## The maximum gap near the Fermi level, distance to the site's neighbours and change in volume per atom of point defects in crystals that contain lithium

Calculations with LDA in the unnamed plane-wave code supplied the maximum gap near the Fermi level, distance to the site's neighbours and change in volume per atom for the 6 point defects in crystals that contain lithium listed here.

| crystal | crystal structure | defect | max. gap near the Fermi level (eV) | mean distance to neighbours (Å) | change in volume (%) |
|---|---|---|---|---|---|
| Li2SiO3 | Cmc2_1 | Zn-doped, cell of 36 atoms | 4.3 | 2.1187 | 3.4 |
| LiNbO3 | R3c | 12.5% K | 2.3 | 2.4680 | 3.2 |
| Li2NbBiO6 | R-3 | 14.3% Sn | 1.8 | 2.0490 | -0.4 |
| LiNbO2 | P6_3/mmc | P-doped, cell of 32 atoms | 1.4 | 2.2935 | 5.4 |
| Li3PSeS3 | Cm | Br-doped, cell of 64 atoms | 1.0 | 2.5219 | 0.6 |
| Li3Sb | P6_3/mmc | 4.17% Mg | 0.3 | 2.9291 | 1.0 |

- The largest distance to the site's neighbours in the table belongs to Li3Sb with 4.17% Mg (2.9291 Å), the smallest to Li2NbBiO6 with 14.3% Sn (2.0490 Å).
- As a rule, though not without exceptions, the maximum gap near the Fermi level falls as the distance to the site's neighbours rises.
- The trend fails for Zn-doped Li2SiO3 against Li2NbBiO6 with 14.3% Sn: Zn-doped Li2SiO3 leads in distance to the site's neighbours (2.1187 Å against 2.0490 Å), but its maximum gap near the Fermi level is larger (4.3 eV against 1.8 eV).